The table brings together 21 crystals that contain sulfur and their longitudinal speed of sound and elastic constant C12, every figure the result of a calculation with r2SCAN, run in GPAW.

| crystal | structure | longitudinal speed of sound (km/s) | C12 (GPa) |
|---|---|---|---|
| NbS | NiAs type | 7.0 | 131.10 |
| AlInS3 | R3c | 6.0 | 75.51 |
| ZnS | rock salt | 5.8 | 71.06 |
| Zn4SeS3 | P-43m | 5.2 | 62.22 |
| ZnS | wurtzite | 5.5 | 60.00 |
| Y4As2S3 | P-6m2 | 5.1 | 58.50 |
| InCd2CuS4 | I-42m | 4.5 | 58.11 |
| ZnCd3S4 | P-43m | 4.5 | 57.32 |
| CdS | wurtzite | 4.2 | 52.82 |
| MnS | rock salt | 5.8 | 49.36 |
| ZnHgSeS | P3m1 | 3.7 | 47.37 |
| PdS | P4_2/mmc | 4.8 | 46.42 |
| Zn2Hg2SeS3 | P3m1 | 3.8 | 45.58 |
| TlCuS2 | P-4m2 | 3.9 | 35.57 |
| Hg3Se2S | I-4m2 | 3.0 | 33.59 |
| NaLiS | P6_3/mmc | 5.9 | 28.83 |
| GeS2 | P3_121 | 4.1 | 23.37 |
| PbS | rock salt | 3.7 | 17.53 |
| RbLiS | P6_3/mmc | 4.4 | 15.07 |
| CsLiS | P6_3/mmc | 3.8 | 13.91 |
| Li3SbS4 | P-43m | 3.0 | 2.06 |

The elastic constant C12 and the longitudinal speed of sound move together for most of these crystals, a higher elastic constant C12 generally coming with a higher longitudinal speed of sound. The trend is not without exceptions. The elastic constant C12 of InCd2CuS4 is higher than that of NaLiS, 58.11 GPa compared with 28.83 GPa, but the longitudinal speed of sound of InCd2CuS4 is lower: 4.5 km/s against 5.9 km/s. A further exception comes from ZnHgSeS and RbLiS. The elastic constant C12 of ZnHgSeS is higher, 47.37 GPa compared with 15.07 GPa, but its longitudinal speed of sound of 3.7 km/s is lower than the 4.4 km/s found for RbLiS. Among the 3 crystals that contain mercury, the mean longitudinal speed of sound comes to 3.5 km/s, whereas the other crystals average 4.8 km/s.